This table contains 15 crystals that contain cobalt. Their formation energies were computed in GPAW with PBEsol. The values of mean atomic mass were obtained from the formula, not from the calculations.

| crystal | formation energy (eV/atom) | mean atomic mass (u) |
|---|---|---|
| Co5O8 (F-43m) | −1.023 | 33 |
| Co3SnO4 (P3m1) | −0.674 | 45 |
| CoNi3Si3Ge (Pm) | −0.536 | 49 |
| CoNi3 (C2/m) | −0.003 | 59 |
| CoPtSi4 (R-3m) | −0.538 | 61 |
| MnFe2CoGe2 (P3m1) | −0.185 | 62 |
| Fe5Co4Pt (P4/mmm) | −0.044 | 71 |
| Co2Ni3Ru3 (P-4m2) | 0.132 | 75 |
| LiIn3Co6Sb3 (P-6m2) | −0.070 | 82 |
| TaCo3Ru2 (P3m1) | 0.196 | 93 |
| Co2Sn3 (P-4c2) | −0.022 | 95 |
| CoSb2 (Pa-3) | −0.078 | 101 |
| Co2AgIr (P4/mmm) | 0.391 | 104 |
| V2Ga2CoRe3 (R3m) | −0.087 | 107 |
| Ta2Co (antifluorite) | 0.278 | 140 |

For Co2AgIr a formation energy of 0.391 eV/atom was obtained, the highest in the set, and for Co5O8 one of −1.023 eV/atom, the lowest. Where the mean atomic mass is higher, the formation energy is mostly higher too. Against the trend, a higher mean atomic mass is found for V2Ga2CoRe3 than for Co2Ni3Ru3 (107 u and 75 u), whereas the formation energy of V2Ga2CoRe3 is lower: −0.087 eV/atom, compared with 0.132 eV/atom.